In this section we look at 11 films that contain aluminium, whose surface energy and mean nearest-neighbour distance were calculated with PET-OMAD-S in UPET and are given in the table below.

| crystal | crystal structure | film | surface energy (J/m²) | mean nearest-neighbour distance (Å) |
|---|---|---|---|---|
| AlAg8(100) | I4/mmm | 12.8 Å | 1.233 | 2.78 |
| Al2NiPt(100) | Pmn2_1 | 8.2 Å | 1.774 | 2.46 |
| Al2GaInSbAs3(010) | Cm | 6.2 Å | 0.633 | 2.49 |
| Ti3AlN4(11-20) | P3m1 | 8.0 Å | 1.870 | 1.90 |
| Al2In3As4N(010) | R3m | 4.0 Å | 0.458 | 2.35 |
| AlGa3InP5(11-20) | R3m | 7.8 Å | 0.820 | 2.35 |
| AlInSbN(11-20) | P3m1 | 9.7 Å | 0.181 | 2.11 |
| Sc2AlIn3N6(010) | C2/m | 4.8 Å | 1.979 | 2.10 |
| Al12Mo(001) | Im-3 | 7.6 Å | 1.254 | 2.67 |
| Al2Pt(110) | antifluorite | 10.4 Å | 1.450 | 2.51 |
| AlGa2SbAs2(100) | I-4m2 | 4.2 Å | 0.542 | 2.45 |

Within this set of crystals, the surface energy and the mean nearest-neighbour distance vary without any clear connection between them. If we separate out the 3 crystals that contain antimony, their mean surface energy comes to 0.452 J/m², compared with 1.355 J/m² for the others. Of the crystals in the table, Sc2AlIn3N6(010) has the highest surface energy, 1.979 J/m², and AlInSbN(11-20) the lowest, 0.181 J/m².